For 15 crystals of space group Ccce, the volume per atom, formation energy and lattice parameter c given below were calculated with PBEsol using VASP 6.6.1. The mean atomic mass is not a calculated result but follows directly from the chemical formula.

```
crystal	volume per atom (Å³)	formation energy (eV/atom)	c (Å)	mean atomic mass (u)
Al4Pt	17.4	-0.37	5.5332	60.6
IrSn4	22.8	-0.25	6.3240	133.4
PtPb4	27.0	-0.12	6.6721	204.8
AgPb4	28.1	0.06	6.7894	187.3
ZnPb4	28.0	0.09	6.8706	178.8
CuSb4	24.2	0.13	6.4474	110.1
PdSn4	23.6	-0.30	6.4098	116.3
CuSi4	14.3	0.18	5.4232	35.2
PtSb4	24.7	-0.10	6.4472	136.4
AuSi4	16.0	0.17	5.6373	61.9
In4Cu	22.6	0.01	6.1810	104.6
PdPb4	26.9	-0.13	6.5681	187.0
Ag4Au	18.6	0.21	5.3432	125.7
AuPb4	28.2	-0.03	6.7750	205.2
Cd4Pt	23.2	-0.01	6.1637	128.9
```

The formation energy is highest for Ag4Au, with 0.21 eV/atom, and lowest for Al4Pt, with -0.37 eV/atom. Knowing the formation energy of one of these crystals gives little indication of its mean atomic mass.